Films that contain gallium: surface energy, ionisation energy and minimum direct gap

For 14 films that contain gallium, the table gives the surface energy, ionisation energy and minimum direct gap as calculated with PBEsol. The calculations were run in GPAW.

\begin{tabular}{lrrrrr}
\hline
crystal & crystal structure & film & surface energy (J/m²) & ionisation energy (eV) & minimum direct gap (eV) \\
\hline
Ga2O3(100) & C2/m & 11.9 Å & 0.72 & 7.229 & 2.147 \\
LiGaS2(11-20) & P3m1 & 7.6 Å & 0.30 & 6.061 & 1.987 \\
GaIn3As4(010) & Cm & 4.2 Å & 0.47 & 5.152 & 1.655 \\
NaLiGa2Te4(100) & I-4 & 16.9 Å & 0.34 & 5.352 & 1.509 \\
AlGaBSb3(11-20) & P3m1 & 4.1 Å & 0.45 & 5.106 & 1.289 \\
Cs2Ga2Br3Cl3(110) & Fmm2 & 15.0 Å & 0.15 & 5.505 & 1.142 \\
Ga2In3Sb5(100) & C2 & 10.1 Å & 0.61 & 4.844 & 0.792 \\
Ga2CS(11-20) & R3m & 8.8 Å & 1.13 & 5.007 & 0.778 \\
GaInAsN(11-20) & P3m1 & 7.5 Å & 0.61 & 5.076 & 0.612 \\
AlGa2Sb3(110) & C222\_1 & 11.6 Å & 0.83 & 4.610 & 0.554 \\
GaInBi2(11-20) & P3m1 & 9.2 Å & 0.29 & 4.392 & 0.524 \\
GaAlAs2(11-20) & R3m & 6.0 Å & 0.80 & 5.211 & 0.393 \\
GaInS3(110) & C2/m & 11.0 Å & 0.65 & 5.638 & 0.328 \\
AlGa4Bi5(100) & Imm2 & 9.0 Å & 0.42 & 4.147 & 0.320 \\
\hline
\end{tabular}

Comparing the surface energy with the minimum direct gap, there is no clear relation between them for this set of crystals. The lowest surface energy belongs to Cs2Ga2Br3Cl3(110), at 0.15 J/m². The highest belongs to Ga2CS(11-20), at 1.13 J/m².